A comparison of electron affinity, band gap and ionisation energy among films that contain gallium

The following table summarises calculated electron affinity, band gap and ionisation energy for 8 films that contain gallium, obtained with HSE06+D3(BJ) in VASP. The geometries were taken from an earlier relaxation with PBE.

```
crystal,crystal structure,film,electron affinity (eV),band gap (eV),ionisation energy (eV)
Al3Ga2As3P2(100),Imm2,8.0 Å,3.92,1.9,5.82
Ga3SbAs2(010),Imm2,18.8 Å,3.89,1.1,4.95
Al2Ga2InAs5(11-20),R3m,8.2 Å,3.75,1.8,5.52
GaInAs2(11-20),P3m1,8.4 Å,3.75,1.7,5.50
GaIn2Sb2As(100),Imm2,8.9 Å,3.63,1.4,4.99
Ga2SiTe(11-20),P3m1,4.1 Å,3.56,2.0,5.57
GaAgSbCl(11-20),R3m,8.7 Å,3.50,2.1,5.64
Al2GaAsP2(11-20),P3m1,3.9 Å,3.43,2.8,6.22
```

The electron affinity ranges from 3.43 eV for Al2GaAsP2(11-20) to 3.92 eV for Al3Ga2As3P2(100). On the whole, the band gap runs against the electron affinity, with crystals of larger electron affinity mostly showing a smaller band gap. The trend does not hold for every pair. For Al3Ga2As3P2(100) the electron affinity is 3.92 eV, larger than the 3.63 eV of GaIn2Sb2As(100), but the band gap of Al3Ga2As3P2(100) is 1.9 eV, which is larger than the 1.4 eV found for GaIn2Sb2As(100).